A table of minimum direct gap, mean nearest-neighbour distance and density for crystals that contain molybdenum

Here we have 10 crystals that contain molybdenum, and for each one the minimum direct gap, mean nearest-neighbour distance and density were calculated with LDA, using the unnamed plane-wave code.

| crystal | minimum direct gap (eV) | mean nearest-neighbour distance (Å) | density (g/cm³) |
|---|---|---|---|
| MoSn2 (P6_222) | 0.3 | 2.8588 | 9.9 |
| WMoSe4 (P-6m2) | 1.4 | 2.5062 | 8.5 |
| MoSe2 (P6_3/mmc) | 1.5 | 2.5029 | 7.2 |
| Mo2TeSe2S (P3m1) | 0.9 | 2.4993 | 7.1 |
| WMoSe2S2 (P3m1) | 1.5 | 2.4263 | 7.6 |
| MgMoN2 (P6_3/mmc) | 1.9 | 2.1137 | 6.5 |
| MoTeO6 (P4/mbm) | 0.4 | 1.8850 | 5.3 |
| CaMoO4 (I4_1/a) | 3.4 | 1.8721 | 4.6 |
| WMoO6 (P42_12) | 0.6 | 1.8081 | 6.0 |
| MoSO6 (P42_12) | 0.5 | 1.6752 | 3.8 |

If you run down the column, CaMoO4 has the largest minimum direct gap at 3.4 eV, and MoSn2 has the smallest at 0.3 eV. Sorting by density leaves the minimum direct gaps scattered, so for this set there is no clear link between them.